Calculated minimum direct gaps of crystals that contain carbon

This table collects calculated minimum direct gaps for 8 crystals that contain carbon. The calculations were carried out in VASP with HSE06. The geometries come from an earlier relaxation with PBEsol. The mean atomic mass was not calculated but simply worked out from each formula.

| crystal | mean atomic mass (u) | minimum direct gap (eV) |
|---|---|---|
| K2PtC2 (P-3m1) | 59 | 1.580 |
| BaTiCO (P3m1) | 53 | 1.926 |
| HfSi2C3 (P6_3mc) | 45 | 1.722 |
| Si3GeSnC3 (Cm) | 39 | 0.659 |
| SrC2 (C2/c) | 37 | 3.784 |
| ScAlCO (P6_3mc) | 25 | 3.515 |
| SiC7 (P3m1) | 14 | 4.307 |
| LiC (Immm) | 9 | 4.583 |

Crystals whose minimum direct gap is larger mostly turn out to have a lower mean atomic mass. BaTiCO goes against this. Its minimum direct gap is larger than that of Si3GeSnC3 (1.926 eV against 0.659 eV), yet its mean atomic mass is higher (53 u against 39 u). The minimum direct gap is largest for LiC, at 4.583 eV, and smallest for Si3GeSnC3, at 0.659 eV.